The table covers 14 crystals that contain selenium. Its columns give the band gap, density and mean nearest-neighbour distance. Every value comes from a calculation with PBE+D3(BJ) in CP2K.

\begin{tabular}{lrrr}
\hline
crystal & band gap (eV) & density (g/cm³) & mean nearest-neighbour distance (Å) \\
\hline
TlCuSe2 (I-42d) & 0.00 & 6.86 & 2.486 \\
Cd6TeSe2S3 (P4/mmm) & 0.00 & 6.48 & 2.770 \\
InAgSe2 (I-42d) & 0.00 & 5.67 & 2.624 \\
Zn6Cd2Te2SeS5 (Cmm2) & 0.90 & 4.91 & 2.428 \\
Cd3HgSe4 (Pm) & 0.15 & 6.12 & 2.655 \\
GaCu2BSe4 (I-4) & 0.86 & 5.60 & 2.212 \\
SiSe2 (Ibam) & 1.38 & 3.75 & 2.299 \\
Sn4Te2SeS5 (Pm) & 0.00 & 5.29 & 2.690 \\
Na3SbSe4 (I-43m) & 0.66 & 4.15 & 2.725 \\
Cd2SeS (Pmc2\_1) & 0.80 & 5.12 & 2.581 \\
Ba2CuSe3 (P-6) & 0.00 & 4.11 & 2.606 \\
InSbSe3 (C2/m) & 0.00 & 6.10 & 2.776 \\
Ag2Se (I4/mmm) & 0.00 & 7.72 & 2.741 \\
InCuGeSe4 (I-4) & 0.50 & 5.34 & 2.444 \\
\hline
\end{tabular}

For InSbSe3, the mean nearest-neighbour distance is 2.776 Å. No other crystal here reaches that. At the other end stands GaCu2BSe4, with 2.212 Å. Where the band gap is larger, the mean nearest-neighbour distance is mostly smaller. Check Na3SbSe4 and TlCuSe2 for yourself. Na3SbSe4 has the larger band gap (0.66 eV, against 0.00 eV for TlCuSe2), yet its mean nearest-neighbour distance (2.725 Å) is larger than that of TlCuSe2 (2.486 Å).